### Mean nearest-neighbour distance and surface energy for a set of films with (100) faces that contain germanium

The table lists 9 films with (100) faces that contain germanium with their mean nearest-neighbour distance and surface energy, all calculated with PET-OMAD-S in UPET 0.3.1.

| crystal | crystal structure | film | mean nearest-neighbour distance (Å) | surface energy (J/m²) |
|---|---|---|---|---|
| GeSnO4(100) | P-42_1m | 9.2 Å | 1.896 | 1.110 |
| Si5Ge3C2(100) | I-4m2 | 3.6 Å | 2.064 | 0.898 |
| Pt2SiGe(100) | Pmn2_1 | 7.2 Å | 2.402 | 1.529 |
| Re2SiGe(100) | P2_1 | 14.5 Å | 2.447 | 2.121 |
| Pt3Ge2(100) | Cmcm | 5.3 Å | 2.485 | 1.270 |
| HfNiGe2(100) | Pmn2_1 | 5.8 Å | 2.487 | 1.393 |
| Zr2TaGe2(100) | P4/mbm | 6.9 Å | 2.660 | 2.325 |
| BaMgAgGe2(100) | I-4m2 | 4.5 Å | 2.697 | 0.780 |
| NaAlGe(100) | P4/nmm | 6.2 Å | 2.718 | 0.656 |

The mean nearest-neighbour distance is largest for NaAlGe(100) (2.718 Å) and smallest for GeSnO4(100) (1.896 Å). There is no clear connection here between the surface energy and the mean nearest-neighbour distance.